### Table of outward shift of the neighbours, maximum shift of a host atom and density of states near the Fermi level: point defects in crystals that contain rhodium

We calculated the outward shift of the neighbours, maximum shift of a host atom and density of states near the Fermi level of 7 point defects in crystals that contain rhodium with PBEsol in VASP 6.6.1 and give the results in the table.

| crystal | crystal structure | defect | mean outward shift of neighbours (Å) | max. shift of a host atom (Å) | DOS within 0.4 eV of the Fermi level (states/eV per atom) |
|---|---|---|---|---|---|
| ThRh3 | Cu3Au type | Th-on-Rh antisite, cell of 32 atoms | 0.069 | 0.2 | 0.81 |
| Rh2P | antifluorite | Rh-on-P antisite, cell of 24 atoms | 0.104 | 0.1 | 0.53 |
| Cu6RhIr | P-6m2 | Rh-on-Cu antisite (site 1 of 2), cell of 24 atoms | 0.019 | 0.0 | 0.90 |
| Cu6PtRh | P-6m2 | Pt-on-Cu antisite (site 1 of 2), cell of 24 atoms | 0.030 | 0.1 | 0.66 |
| Al4CoNiRh2 | P4/mmm | Al vacancy, cell of 31 atoms | 0.009 | 0.1 | 0.40 |
| PtRh | R-3m | Rh-on-Pt antisite, cell of 32 atoms | -0.018 | 0.0 | 1.54 |
| TiRh3 | Cu3Au type | Rh-on-Ti antisite, cell of 32 atoms | -0.019 | 0.0 | 0.88 |

No crystal here has an outward shift of the neighbours above that of the Rh-on-P antisite in Rh2P, which is 0.104 Å, and none has one below that of the Rh-on-Ti antisite in TiRh3, which is -0.019 Å. Sorting by maximum shift of a host atom roughly sorts by outward shift of the neighbours as well, in the same direction. Compare the Th-on-Rh antisite in ThRh3 and the Rh-on-P antisite in Rh2P: the maximum shift of a host atom is 0.2 Å for the Th-on-Rh antisite in ThRh3 and 0.1 Å for the Rh-on-P antisite in Rh2P, while the outward shift of the neighbours is 0.069 Å and 0.104 Å. So here the larger maximum shift of a host atom goes with the smaller outward shift of the neighbours.